# Crystals that contain selenium: computed mean nearest-neighbour distance and density

For 9 crystals that contain selenium we compute the mean nearest-neighbour distance and density with PET-OMAD-S+D3(BJ) in UPET 0.3.1. The table gives the values. The mean atomic mass does not come from the calculations. It follows from the formula.

| crystal | mean atomic mass (u) | mean nearest-neighbour distance (Å) | density (g/cm³) |
|---|---|---|---|
| Hg4Te2SeS (Aem2) | 146.1 | 2.610 | 8.2 |
| Bi2Sb2Te2Se3S (Pm) | 118.6 | 2.822 | 7.4 |
| As2Te2Se (R3m) | 96.8 | 2.752 | 6.7 |
| ZnSe (P6_222) | 72.2 | 2.445 | 6.2 |
| CdSe (R3m) | 95.7 | 2.606 | 5.8 |
| MgZn5Se6 (Pmm2) | 68.8 | 2.424 | 5.1 |
| Zn2CdSeS2 (I-4m2) | 64.4 | 2.361 | 5.0 |
| SrSe (rock salt) | 83.3 | 3.056 | 4.8 |
| MgZnSe2 (P6_3mc) | 61.9 | 2.447 | 4.4 |

In most cases a higher density comes with a higher mean atomic mass. A case that does not fit is the comparison of MgZn5Se6 (density 5.1 g/cm³, mean atomic mass 68.8 u) with SrSe (density 4.8 g/cm³, mean atomic mass 83.3 u), where the higher density is accompanied by a lower mean atomic mass. We find SrSe less dense than MgZn5Se6 despite its heavier atoms. This follows from the volume per atom: 28.53 Å³ for SrSe and 22.23 Å³ for MgZn5Se6. Because density divides the mean atomic mass by this volume, the extra room decides the outcome.